**The elastic constant C12, basal-plane phonon-limited resistivity at 300 K and transverse speed of sound of crystals of space group P4/mmm from calculation**

Calculations with the unnamed plane-wave code at the PBEsol level supply the elastic constant C12, basal-plane phonon-limited resistivity at 300 K and transverse speed of sound of the 10 crystals of space group P4/mmm assembled in the table.

| crystal | C12 (GPa) | basal-plane phonon-limited resistivity at 300 K (μΩ cm) | transverse speed of sound (km/s) |
|---|---|---|---|
| Ta3NbC4 | 277.59 | 16 | 4.08 |
| TaW2Mo | 222.64 | 4 | 2.76 |
| VMo7 | 217.78 | 6 | 3.50 |
| Hf2TaNbC4 | 191.88 | 19 | 4.21 |
| HfTiB2 | 185.56 | 10 | 3.31 |
| TaMo2 | 163.29 | 4 | 2.89 |
| Al4CuRh5 | 150.36 | 8 | 3.50 |
| NiCu2Ag | 135.61 | 3 | 2.36 |
| Cu5Ag | 95.83 | 2 | 2.27 |
| TiAg3 | 87.40 | 19 | 1.94 |

TiAg3 has the lowest transverse speed of sound in the table, 1.94 km/s, whereas that of Hf2TaNbC4, 4.21 km/s, is the highest. On the whole, the transverse speed of sound and the elastic constant C12 rise together: where the transverse speed of sound is higher, the elastic constant C12 is usually higher too. One pair that goes against it is Al4CuRh5 and TaW2Mo. Although Al4CuRh5 has the higher transverse speed of sound, 3.50 km/s compared with 2.76 km/s, its elastic constant C12 of 150.36 GPa is lower than the 222.64 GPa of TaW2Mo.